Minimum optical phonon frequency, Poisson's ratio, shear modulus and elastic constant C33 of crystals of space group P3m1

Calculated values of the minimum optical phonon frequency, Poisson's ratio, shear modulus and elastic constant C33 for 10 crystals of space group P3m1 are collected in the table. The calculations used PET-MAD-S 1.6+D3(BJ) in UPET 0.3.1.

| crystal | min. optical phonon at Γ (cm⁻¹) | Poisson's ratio | shear modulus (GPa) | C33 (GPa) |
|---|---|---|---|---|
| Sb2Te2S | 14.2 | 0.25 | 21 | 42 |
| MgBeHgS3 | 16.2 | 0.35 | 21 | 151 |
| GaIn2SbP2 | 27.8 | 0.29 | 29 | 122 |
| TiSnSe3S | 29.1 | 0.25 | 23 | 48 |
| GaInAsN | 32.1 | 0.31 | 40 | 176 |
| Mg3Se2S | 48.6 | 0.34 | 18 | 88 |
| Al2InP2N | 70.8 | 0.32 | 39 | 219 |
| BaCd2SeC | 72.5 | 0.26 | 33 | 106 |
| Zn2NCl | 79.1 | 0.27 | 32 | 75 |
| Al2BAsP2 | 85.7 | 0.24 | 58 | 226 |

Al2BAsP2 has the highest shear modulus in the table, 58 GPa, and Mg3Se2S the lowest, 18 GPa. On the whole, the elastic constant C33 is higher where the shear modulus is higher.

Zn2NCl goes against this tendency. Its shear modulus is higher than that of MgBeHgS3 (32 GPa against 21 GPa), yet its elastic constant C33, 75 GPa, is lower than the 151 GPa of MgBeHgS3. Compare TiSnSe3S and Mg3Se2S as well. The shear modulus of TiSnSe3S (23 GPa) is higher than that of Mg3Se2S (18 GPa), while the elastic constant C33 of TiSnSe3S is lower, with 48 GPa against 88 GPa. Averaged over the 4 crystals that contain sulfur, the shear modulus is 21 GPa, compared with 38 GPa for the rest.